Each of the 7 films that contain arsenic in the table has been treated with revPBE+D3(BJ) in CP2K 2026.2, and the ionisation energy and electron affinity given there are the results of these calculations. For the structures themselves, a prior relaxation with PBE was used.

```
crystal             crystal structure                    film  ionisation energy (eV)  electron affinity (eV)
Sr3Ca6BiAs2P3(110)                  –  9 Å, As at the surface                    3.34                     3.1
GaInAsN(11-20)                   P3m1                   5.6 Å                    4.69                     4.4
GaIn4Sb3As2(11-20)                R3m                   6.8 Å                    4.70                     4.2
InAs(110)                 zinc blende                   6.5 Å                    4.86                     4.3
In5AsP4(100)                    I-4m2                   8.5 Å                    5.07                     3.9
Ga2SbAs(11-20)                   P3m1                   4.2 Å                    5.10                     3.5
Al2AsP(11-20)                     R3m                   4.0 Å                    5.79                     3.6
```

Within this set, GaInAsN(11-20) shows the largest electron affinity and Sr3Ca6BiAs2P3(110) the smallest. In this set, knowing the electron affinity of a crystal says little about its ionisation energy. Taken together, the 4 crystals that contain indium reach a mean electron affinity of 4.2 eV. For the remaining crystals the mean is 3.4 eV.